The table below lists the formation energy, Poisson's ratio and elastic constant C44 of 14 crystals of three elements, calculated with PET-MAD-S 1.6 in UPET.

| crystal | formation energy (eV/atom) | Poisson's ratio | C44 (GPa) |
|---|---|---|---|
| CuAsN2 (I-42d) | 0.3664 | 0.2987 | 99 |
| KClF4 (I4/mcm) | -1.5466 | 0.3301 | 10 |
| Al3SbAs2 (I-4m2) | -0.4687 | 0.2600 | 46 |
| CuAgCl2 (P4/mmm) | -0.4653 | 0.4508 | 4 |
| GeSn4C3 (P-43m) | 0.7680 | 0.2800 | 67 |
| Al4SbAs3 (P3m1) | -0.4879 | 0.2649 | 30 |
| Hf4SiC3 (P6_3/mmc) | -1.0205 | 0.2277 | 143 |
| V2PC (P4/mmm) | -0.2408 | 0.2995 | 69 |
| Li2AlRu (F-43m) | -0.1509 | 0.3084 | 64 |
| LaZn3Si2 (P6/mmm) | -0.2108 | 0.3540 | 21 |
| GaIn4N5 (R-3m) | 0.0320 | 0.3007 | 96 |
| Cu2NF (P-4m2) | -0.2271 | 0.4546 | 3 |
| Y2ClF (R3m) | -2.2220 | 0.2876 | 23 |
| Ta4CN2 (I4/mmm) | -0.9187 | 0.3080 | 76 |

No clear relation between formation energy and elastic constant C44 shows up in this table.